### Crystals of two elements: c-axis lattice thermal conductivity at 300 K and mean nearest-neighbour distance

This entry collects the c-axis lattice thermal conductivity at 300 K and mean nearest-neighbour distance of 15 crystals of two elements. All values come from rev-vdW-DF2 calculations run in VASP.

| crystal | c-axis lattice thermal conductivity at 300 K (W/(m K)) | mean nearest-neighbour distance (Å) |
|---|---|---|
| InS (R-3m) | 1.95 | 2.5444 |
| NiO2 (CdI2 type) | 2.86 | 1.8774 |
| InSe (P-6m2) | 1.14 | 2.6733 |
| BeTe (R-3m) | 2.02 | 2.4610 |
| MoSe2 (P6_3/mmc) | 3.01 | 2.5396 |
| MoTe2 (P6_3/mmc) | 2.68 | 2.7313 |
| GaSe (P-6m2) | 1.23 | 2.4686 |
| BS (R-3m) | 6.08 | 1.8250 |
| BeSe (P-3m1) | 2.49 | 2.2347 |
| BN (P-6m2) | 5.54 | 1.4495 |
| WS2 (P6_3/mmc) | 3.53 | 2.4164 |
| AlSe (P-6m2) | 1.68 | 2.4673 |
| BN (wurtzite) | 627.62 | 1.5645 |
| MgTe (R-3m) | 1.39 | 2.8013 |
| AlS (R-3m) | 2.49 | 2.3251 |

The c-axis lattice thermal conductivity at 300 K ranges from 1.14 W/(m K) for InSe to 627.62 W/(m K) for BN (wurtzite). As a rule, though with exceptions, a crystal whose c-axis lattice thermal conductivity at 300 K is higher has a smaller mean nearest-neighbour distance. Not every pair follows it, however. For MoTe2 the c-axis lattice thermal conductivity at 300 K is 2.68 W/(m K) and for AlSe it is 1.68 W/(m K), so MoTe2 has the higher c-axis lattice thermal conductivity at 300 K, but its mean nearest-neighbour distance of 2.7313 Å is larger than the 2.4673 Å found for AlSe. A mean c-axis lattice thermal conductivity at 300 K of 213.08 W/(m K) is found for the 3 crystals that contain boron, compared with 2.21 W/(m K) for all other entries.